Using VASP 6.6.1 with PBEsol, we calculated the electron affinity, minimum direct gap and surface energy of 9 films that contain oxygen. Here are the numbers.

| crystal | crystal structure | film | electron affinity (eV) | minimum direct gap (eV) | surface energy (J/m²) |
|---|---|---|---|---|---|
| YAlO3(100) | Pnma | 10.7 Å | 2.76 | 3.575 | 1.61 |
| ScGaO3(001) | Pnma | 10.0 Å | 3.57 | 2.874 | 1.57 |
| BaNiO3(11-20) | P6_3mc | 5.6 Å | 3.63 | 0.993 | 0.86 |
| KSbO3(11-20) | R-3 | 5.4 Å | 3.74 | 2.467 | 0.69 |
| AlGaO3(110) | C2/m | 8.7 Å | 4.14 | 2.658 | 1.65 |
| HfTiO4(100) | Pmma | 5.8 Å | 4.25 | 2.568 | 0.94 |
| GaNO4(100) | I-4 | 6.8 Å | 4.67 | 2.455 | −0.34 |
| SiO2(001) | C2/c | 13.7 Å | 4.78 | 1.985 | 2.20 |
| ZrTiO4(010) | P2/c | 15.4 Å | 4.84 | 3.284 | 0.70 |

The electron affinity is largest for ZrTiO4(010) (4.84 eV) and smallest for YAlO3(100) (2.76 eV). Comparing the electron affinity with the minimum direct gap across the table shows no clear pattern. For SiO2(001) the electron affinity is 4.78 eV and for ZrTiO4(010) it is 4.84 eV, which is nearly the same. The minimum direct gaps differ clearly, though, at 1.985 eV and 3.284 eV.